Crystals that contain zinc: mean nearest-neighbour distance, net spin moment per atom, band gap and density

Below are the mean nearest-neighbour distance, net spin moment per atom, band gap and density of 8 crystals that contain zinc. All values were calculated with PBE using the unnamed code.

```
crystal            mean nearest-neighbour distance (Å)  net moment per atom (μB)  band gap (eV)  density (g/cm³)
Zn2NiO3 (P-3m1)                                 2.1397                     0.000            0.6              6.7
Zn4CdCuO6 (Cm)                                  2.0034                     0.083            0.0              5.7
ZnNiO2 (P1)                                     1.9657                     0.000            0.3              5.6
ZnCoO2 (Cm)                                     1.9736                     0.000            0.0              5.4
TiZnNiO4 (Imma)                                 1.9849                     0.286            0.6              5.2
MnZnF4 (P4/mmm)                                 2.2225                     0.833            1.3              4.8
ZnFeC2O6 (R-3)                                  1.4665                     0.400            0.0              4.1
Zn2CrAl3S8 (R-3m)                               2.3712                     0.214            1.4              3.4
```

For Zn4CdCuO6, mean nearest-neighbour distance is 2.0034 Å and band gap is 0.0 eV. For TiZnNiO4, mean nearest-neighbour distance is nearly the same at 1.9849 Å, while band gap is clearly different at 0.6 eV. As a rule, a larger mean nearest-neighbour distance goes with a larger band gap in this table, though not in every case. One exception is Zn4CdCuO6: its mean nearest-neighbour distance is larger than that of ZnNiO2 (2.0034 Å against 1.9657 Å), yet its band gap is smaller (0.0 eV against 0.3 eV).